**Maximum atomic spin moment and band gap on the k-point mesh of crystals that contain cobalt**

For 8 crystals that contain cobalt, maximum atomic spin moment and band gap on the k-point mesh were calculated with r2SCAN, using VASP 6.6.1. The results are tabulated below. These calculations start from structures relaxed with PBE+U. Zero stands for any gap under 0.1 eV. Mean atomic mass follows directly from composition and needs no calculation. These calculations do not show whether every one of these crystals can be made. Some exist only on paper.

```
crystal      structure  mean atomic mass (u)  max. spin moment of an atom (μB)  gap on the k-point mesh (eV)
BaCo3Ir4O12       Im-3                 63.75                              2.26                           0.0
TlCo3O4           I4/m                 55.65                              2.50                           0.1
Na8Tl6Co2O9        P-3                 66.88                              2.56                           0.0
Ca2CoMoO6         I4/m                 33.10                              2.65                           0.6
Cs2CoSe2O6        C2/m                 52.61                              2.71                           1.8
Sr2CoIrO6          P-1                 52.24                              2.76                           0.2
Sr3MnCoO6         R-3c                 42.98                              3.93                           0.0
VFeCo2O6           P-1                 32.06                              4.03                           0.2
```

Maximum atomic spin moment ranges from 2.26 μB for BaCo3Ir4O12 to 4.03 μB for VFeCo2O6. As a rule, the mean atomic mass is lower in crystals whose maximum atomic spin moment is larger. The tendency does not hold for Sr2CoIrO6 and Ca2CoMoO6. Despite a larger maximum atomic spin moment (2.76 μB against 2.65 μB), Sr2CoIrO6 has a higher mean atomic mass, 52.24 u against 33.10 u.